Using PBEsol in the unnamed code, we calculated the maximum atomic spin moments of 6 crystals that contain ruthenium, and the results are listed below. The structures used here had been relaxed beforehand with a different method, PBE. Mean atomic mass needs no calculation of the crystal. It is fixed by the formula.

\begin{tabular}{lrrr}
\hline
crystal & structure & mean atomic mass (u) & max. spin moment of an atom (μB) \\
\hline
Co3RuSi4 & R3 & 48.8 & 0.28 \\
Ba2TiRuO6 & Fm-3m & 52.0 & 1.05 \\
NaLaRu2O6 & Fm-3m & 46.0 & 0.75 \\
MnRu3 & P4/mmm & 89.5 & 2.45 \\
BaLaRu2O6 & Fm-3m & 57.4 & 0.81 \\
CaLaRu2O6 & Fm-3m & 47.7 & 0.74 \\
\hline
\end{tabular}

- Of all entries, MnRu3 has the largest maximum atomic spin moment at 2.45 μB, and Co3RuSi4 has the smallest maximum atomic spin moment at 0.28 μB.
- In most cases, the crystals with a higher mean atomic mass also show a larger maximum atomic spin moment.
- Counterexample: Co3RuSi4, mean atomic mass 48.8 u, maximum atomic spin moment 0.28 μB, against NaLaRu2O6, mean atomic mass 46.0 u, maximum atomic spin moment 0.75 μB. The mean atomic mass is higher for Co3RuSi4, the maximum atomic spin moment smaller.